Each row is one of 16 films with (11-20) faces, and the columns give the density of states near the Fermi level and work function. The numbers are calculated, using WC as implemented in SIESTA. One thing to keep in mind is that the structures were relaxed with PBE before these calculations were done.

```
crystal           crystal structure                    film  DOS within 0.2 eV of the Fermi level (states/eV per atom)  work function (eV)
SrAu2(11-20)                 P6/mmm                  12.0 Å                                                      0.270                3.40
GeSnC2(11-20)                   R3m                   5.1 Å                                                      0.274                4.40
Ti2CN(11-20)                   R-3m                   7.6 Å                                                      0.347                3.39
InAg(11-20)                 WC type                   9.7 Å                                                      0.376                3.82
HfTa3V2C6(11-20)                  –  9 Å, Hf at the surface                                                      0.474                3.39
CoNi2Si6(11-20)               P-3m1                   5.7 Å                                                      0.531                4.89
BaNa9(11-20)                  P-6m2                   3.9 Å                                                      0.532                1.98
TaN(11-20)                  WC type                   7.4 Å                                                      0.533                4.18
TiNb3C2N2(11-20)              P-6m2                   6.1 Å                                                      0.560                3.64
AgSnTeSe(11-20)                 R3m                   4.2 Å                                                      0.608                4.98
ZrHfN2(11-20)                 P-6m2                   4.8 Å                                                      0.631                3.14
PdBi(11-20)               NiAs type                   4.3 Å                                                      0.631                3.74
PtTe(11-20)                    R-3m                   4.0 Å                                                      0.703                4.63
ZrNbSiB(11-20)                  R3m                   6.8 Å                                                      0.769                3.83
MgPtO2(11-20)                  R-3m                   7.4 Å                                                      0.906                4.29
TaCu(11-20)                    R-3m                   5.6 Å                                                      0.918                3.41
```

The work function spans from 1.98 eV for BaNa9(11-20) up to 4.98 eV for AgSnTeSe(11-20). In this table there is no clear connection between the work function and the density of states near the Fermi level.